### The ionisation energy, electron affinity and band gap of films with (110) faces

Here we collect calculated values of the ionisation energy, electron affinity and band gap for 11 films with (110) faces. Every value comes from HSE06@PBE calculations run in GPAW. The crystal structures had been relaxed beforehand with a different method, PBE.

```
crystal         crystal structure                     film  ionisation energy (eV)  electron affinity (eV)  band gap (eV)
Cd5Te3Se2(110)                  –  12 Å, Se at the surface                   5.832                   4.258          1.574
MgSnAs2(110)                I-42d                    8.7 Å                   5.540                   4.093          1.447
Na2Te(110)           antifluorite                   12.9 Å                   5.151                   2.483          2.668
K2BrCl(110)                P4/mmm                    6.6 Å                   7.054                   1.314          5.740
InP(110)                        –   13 Å, P at the surface                   5.572                   3.994          1.579
CdS(110)              zinc blende                    4.2 Å                   6.674                   3.710          2.964
CsRbPtCl6(110)              F-43m                   11.0 Å                   7.896                   4.574          3.321
Si2N2O(110)                Cmc2_1                    4.7 Å                   7.729                   2.953          4.776
CsI(110)                rock salt                   16.7 Å                   5.815                   1.485          4.330
NaCl(110)               rock salt                   16.1 Å                   7.311                   1.700          5.611
NbNO(110)                  I4_1md                    8.4 Å                   7.022                   3.905          3.117
```

As a general trend, a crystal with a higher ionisation energy tends to have a larger band gap too. The trend does not hold for CsRbPtCl6(110) and K2BrCl(110). Although the ionisation energy of CsRbPtCl6(110) is higher (7.896 eV against 7.054 eV), its band gap of 3.321 eV is smaller than the 5.740 eV of K2BrCl(110). If we separate out the 3 crystals that contain chlorine, their mean ionisation energy comes to 7.420 eV, compared with 6.167 eV for the rest. The crystals Cd5Te3Se2(110) and CsI(110) have nearly the same ionisation energy (5.832 eV and 5.815 eV) but clearly different band gaps (1.574 eV and 4.330 eV).